Listed below are the calculated mean nearest-neighbour distances of 15 crystals that contain niobium. The calculations were done with PBE in Quantum ESPRESSO. Unlike the other columns, the mean atomic mass does not come from the calculations but simply from the formula.

```
crystal            mean nearest-neighbour distance (Å)  mean atomic mass (u)
Ta2NbN3 (P-62c)                                 2.0876                 82.80
ZrNb5N6 (Cmmm)                                  2.1975                 53.32
Ti2NbCN2 (P-3m1)                                2.1593                 38.11
Nb3Si (Pm-3n)                                   2.6303                 76.70
NbWSi (P-62m)                                   2.5727                101.61
SrCaNb2O6 (P4mm)                                2.1498                 40.95
Nb3Al5 (Pmmm)                                   2.7633                 51.70
NbIrW2O8 (Cmmm)                                 1.9889                 65.07
Ta2Nb2CN3 (P3m1)                                2.2009                 75.22
TaNb2W2 (I4/mmm)                                2.7945                146.89
NbAlB4 (Pmmm)                                   1.9622                 27.19
NbAlO4 (Imm2)                                   1.8391                 30.65
LaNbSi2O8 (I-4m2)                               1.7532                 34.66
TiNb2MoN4 (P-6m2)                               2.1703                 48.21
BaCaNb2O6 (P4mm)                                2.1669                 45.92
```

In most cases, a larger mean nearest-neighbour distance goes together with a higher mean atomic mass. A comparison of Nb3Al5 with Ta2NbN3 runs against this tendency: Nb3Al5 has a larger mean nearest-neighbour distance (2.7633 Å against 2.0876 Å), and yet its mean atomic mass, 51.70 u, is lower than the 82.80 u of Ta2NbN3. The mean nearest-neighbour distance ranges from 1.7532 Å for LaNbSi2O8 to 2.7945 Å for TaNb2W2.